# Crystals of space group P-4m2 that contain oxygen: band gaps

In this experiment 8 crystals of space group P-4m2 that contain oxygen were calculated with SCAN in VASP 6.6.1, and their band gaps are set out below. Geometries were taken from a prior relaxation with r2SCAN. The mean atomic mass is fixed by the composition and is not an outcome of the calculations.

| crystal | mean atomic mass (u) | band gap (eV) |
|---|---|---|
| ZrTiO4 | 34 | 2.8 |
| HfGeO4 | 53 | 1.7 |
| Hf3VO8 | 60 | 0.0 |
| Hf3NbO8 | 63 | 0.0 |
| ZrGeO4 | 38 | 1.6 |
| TiGeO4 | 31 | 2.6 |
| Hf3GeO8 | 61 | 1.6 |
| Hf3WO8 | 71 | 0.0 |

Down the group the band gap does not change in one direction: TiGeO4 2.6 eV, ZrGeO4 1.6 eV, HfGeO4 1.7 eV. The band gap and the mean atomic mass broadly run against each other: crystals whose band gap is larger mostly have a lower mean atomic mass. A departure from this is found for ZrTiO4 and TiGeO4. Although the band gap of ZrTiO4 is larger (2.8 eV versus 2.6 eV), its mean atomic mass is higher (34 u versus 31 u). Dividing the table by whether the crystals contain hafnium gives a mean band gap of 0.7 eV for the 5 that do and 2.3 eV for those that do not.